For 9 crystals that contain lead, we collect here the minimum direct gaps as obtained from HSE03 calculations carried out in VASP. Structural relaxation had been carried out beforehand with PBEsol, and these structures were used without change. The mean atomic mass listed in the table follows from the formula alone and was not computed.

| crystal | structure | mean atomic mass (u) | minimum direct gap (eV) |
|---|---|---|---|
| Sc2ZrPbO6 | R32 | 48.4 | 3.266 |
| Nb2PbO6 | P-31m | 54.3 | 3.238 |
| PbTiO3 | R3m | 60.6 | 3.216 |
| TiSn2Pb3O9 | Pm | 70.1 | 3.103 |
| Tl4PbI6 | Pbam | 162.4 | 2.625 |
| ZnSnPbCl6 | P312 | 67.1 | 2.285 |
| CdPbSeS | R3m | 107.7 | 1.374 |
| PbS | rock salt | 119.6 | 0.597 |
| Pb5Te4S | I4/mmm | 157.8 | 0.555 |

The mean atomic mass and the minimum direct gap broadly move in opposite directions: where the mean atomic mass is higher, the minimum direct gap is usually smaller. An example of an exception is provided by Tl4PbI6 and CdPbSeS. The mean atomic mass is higher for Tl4PbI6 (162.4 u) than for CdPbSeS (107.7 u), but the minimum direct gap is larger for Tl4PbI6, at 2.625 eV against 1.374 eV. The minimum direct gap ranges from 0.555 eV for Pb5Te4S to 3.266 eV for Sc2ZrPbO6.